The table below lists the shear modulus and volume per atom of 13 crystals of space group I-42m, calculated with MACE-MPA-0 in MACE.

```
crystal        shear modulus (GPa)  volume per atom (Å³)
ZnBeSn2As4                   28.32                  24.4
CaCu2SnSe4                    9.27                  26.4
La4MnFeRu2Si4                28.61                  21.1
TiMnCu2S4                    17.70                  19.6
NiPb3P4                       5.74                  26.1
Ta3NbGa4O16                  56.71                  12.6
V2FeCoNi6Pd6                 83.72                  13.1
Ca2AlAgTe4                    6.86                  38.3
Cu2GeO4                      35.75                  12.5
In4As3P                      22.97                  28.8
Pd4SeO3                      26.13                  14.9
Re3P                         99.59                  14.0
In2CdGeAs4                   20.14                  28.1
```

The volume per atom and the shear modulus tend to move in opposite directions: where the volume per atom is larger, the shear modulus is mostly lower. One counterexample is In4As3P, whose volume per atom of 28.8 Å³ is larger than that of NiPb3P4 (26.1 Å³). Its shear modulus of 22.97 GPa is nevertheless higher than the 5.74 GPa found for NiPb3P4. Among these crystals, Ca2AlAgTe4 has the largest volume per atom, at 38.3 Å³, and Cu2GeO4 the smallest, at 12.5 Å³. The 3 crystals that contain oxygen have a mean volume per atom of 13.3 Å³, while the others average 24.0 Å³.

These calculations leave open whether every crystal listed can be made, and several exist only on paper.